For 8 crystals that contain zinc, the transverse speed of sound and minimum direct gap given below were calculated with r2SCAN, using GPAW 26.7.0.

```
crystal             transverse speed of sound (km/s)  minimum direct gap (eV)
MgZn2S3 (P3m1)                                 2.934                      2.9
Mg3ZnTeSe2S (Amm2)                             2.296                      1.4
ZnHgS2 (P6_3mc)                                1.934                      0.8
Zn2CdTe3 (P3m1)                                1.903                      1.4
ZnGeP2 (I-42d)                                 3.652                      1.6
HgZnTe2 (P3m1)                                 1.625                      0.5
ZnHgSeS (Pmm2)                                 1.798                      0.5
ZnCdSe2 (R3m)                                  1.956                      1.2
```

Averaged over the 3 crystals that contain mercury, the minimum direct gap is 0.6 eV. Over the other crystals it is 1.7 eV. A higher transverse speed of sound tends to accompany a larger minimum direct gap, though not in every case. ZnCdSe2 departs from this tendency: its transverse speed of sound is higher than that of Zn2CdTe3 (1.956 km/s against 1.903 km/s), yet its minimum direct gap is smaller (1.2 eV against 1.4 eV).